**Substitution energy and maximum gap near the Fermi level of point defects in crystals that contain zinc**

The numbers in this table are calculated, not measured: substitution energy and maximum gap near the Fermi level for 10 point defects in crystals that contain zinc, from PBE runs in VASP.

| crystal | crystal structure | defect | substitution energy (eV) | max. gap near the Fermi level (eV) |
|---|---|---|---|---|
| MgZn2O3 | Cm | Al-doped, cell of 36 atoms | -2.7 | 1.31 |
| MgZn3CdO5 | R3m | Sn-doped, cell of 40 atoms | -0.4 | 0.26 |
| ZnCd2S3 | P3m1 | Al-doped, cell of 24 atoms | 0.3 | 1.04 |
| MgZnO2 | P3m1 | F-doped, cell of 36 atoms | 0.3 | 1.50 |
| ZnSb2O4 | P4_2/mbc | Cd-doped, cell of 28 atoms | 0.8 | 2.66 |
| MgZnSeS | Pmm2 | Br-doped, cell of 32 atoms | 1.2 | 1.86 |
| Zn3Cd8HgSe10S2 | P1 | As-doped, cell of 24 atoms | 1.7 | 0.42 |
| Zn3Cd2SeS4 | R3m | As-doped, cell of 30 atoms | 2.3 | 0.89 |
| MgZnAl4O8 | Cm | In-doped, cell of 28 atoms | 3.1 | 2.92 |
| ZnCr2O4 | I4_1/amd | N-doped, cell of 28 atoms | 3.3 | 0.96 |

The substitution energy of N-doped ZnCr2O4 is highest in the table at 3.3 eV, while that of Al-doped MgZn2O3 is lowest at -2.7 eV. Sorting by maximum gap near the Fermi level leaves the substitution energy column without any clear trend.

The defects are neutral, and their energies are for atoms exchanged with the pure elements.